## Mean nearest-neighbour distance and density of crystals that contain nickel

We calculated the mean nearest-neighbour distance and density of 6 crystals that contain nickel with HSE06, using the unnamed plane-wave code, and collect the values below. Mean atomic masses are taken from the formulas and do not depend on the calculations.

```
crystal	structure	mean nearest-neighbour distance (Å)	density (g/cm³)	mean atomic mass (u)
ZrAlNi2	P6_3/mmc	2.50	6.785	58.9
BaNiS3	P6_3/mmc	2.47	4.476	58.4
NiTeSe	P3m1	2.46	7.152	88.4
Ni4Sn2BiSb	I4/mmm	2.59	9.199	100.4
NiSi2	fluorite	2.33	4.886	38.3
Ni7Cu4PdSn4	Pmmm	2.61	9.672	77.9
```

The mean nearest-neighbour distance is largest for Ni7Cu4PdSn4 at 2.61 Å and smallest for NiSi2 at 2.33 Å. The density and the mean nearest-neighbour distance tend to move together. Where the density is higher, the mean nearest-neighbour distance is mostly larger too. NiTeSe and ZrAlNi2 go against this tendency. NiTeSe has the higher density (7.152 g/cm³ against 6.785 g/cm³), yet its mean nearest-neighbour distance, 2.46 Å, is smaller than that of ZrAlNi2, 2.50 Å.